The table covers 6 crystals of space group P3m1. Its columns give the elastic constant C12, elastic constant C13, density of states near the Fermi level and elastic constant C33, as calculated with r2SCAN in VASP.

| crystal | C12 (GPa) | C13 (GPa) | DOS within 0.2 eV of the Fermi level (states/eV per atom) | C33 (GPa) |
|---|---|---|---|---|
| InB2As3 | 50.6 | 10.7 | 0.28 | 50.8 |
| Ga2InSbP2 | 38.9 | 31.2 | 0.09 | 139.4 |
| AlIn3Sb3N | 50.1 | 34.2 | 0.14 | 109.2 |
| Si5Pb | 48.0 | 35.4 | 0.10 | 164.3 |
| AlBSbN | 79.8 | 38.5 | 0.07 | 268.7 |
| Si5C | 55.4 | 55.1 | 0.06 | 284.5 |

Most crystals with a higher elastic constant C33 show a lower density of states near the Fermi level. The tendency does not hold for Si5Pb and Ga2InSbP2. The elastic constant C33 of Si5Pb is higher: 164.3 GPa against 139.4 GPa. But its density of states near the Fermi level is higher: 0.10 states/eV per atom against 0.09 states/eV per atom.

The mean density of states near the Fermi level is 0.17 states/eV per atom for the 3 crystals that contain indium. It is 0.08 states/eV per atom for the rest. Among these crystals, the density of states near the Fermi level is highest for InB2As3 and lowest for Si5C. The values are 0.28 states/eV per atom and 0.06 states/eV per atom.